### Overview of the calculated density, mean nearest-neighbour distance and minimum direct gap of crystals of three elements

Listed below are the density, mean nearest-neighbour distance and minimum direct gap of 10 crystals of three elements, as calculated with PBEsol+U using VASP 6.6.1. The column for the mean atomic mass contains no calculated results, since this quantity is determined by the formula.

| crystal | structure | density (g/cm³) | mean nearest-neighbour distance (Å) | mean atomic mass (u) | minimum direct gap (eV) |
|---|---|---|---|---|---|
| MgV2O6 | C2/m | 3.115 | 1.747 | 24.7 | 2.881 |
| CaTiO3 | cubic perovskite | 3.889 | 2.096 | 27.2 | 2.711 |
| SiGeO4 | F-43m | 2.364 | 1.632 | 27.5 | 3.977 |
| Mg3Zn2O5 | I4/mmm | 5.094 | 2.088 | 28.4 | 3.451 |
| ZnSiN2 | P3m1 | 4.949 | 1.772 | 30.4 | 1.131 |
| SrTiO3 | I4/mcm | 5.030 | 2.101 | 36.7 | 2.313 |
| TiSnO4 | I4_1md | 5.542 | 1.994 | 38.4 | 2.116 |
| BiFeO3 | R3c | 8.562 | 2.033 | 62.6 | 2.289 |
| GaCuSe2 | I-42d | 5.617 | 2.401 | 72.8 | 0.726 |
| NbFeSb | half-Heusler | 8.891 | 2.541 | 90.2 | 1.276 |

With 8.891 g/cm³, NbFeSb has the highest density of all crystals in the table, whereas the density of SiGeO4 is lowest, at 2.364 g/cm³. In general, a higher mean atomic mass is accompanied by a higher density. One deviation from the trend is found when SiGeO4 is compared with MgV2O6: with a higher mean atomic mass (27.5 u against 24.7 u), SiGeO4 nevertheless has a density that is lower (2.364 g/cm³ against 3.115 g/cm³). SiGeO4 is less dense than MgV2O6 even though its atoms are heavier on average. This follows from the volume per atom, which is 19.3 Å³ for SiGeO4 and 13.2 Å³ for MgV2O6.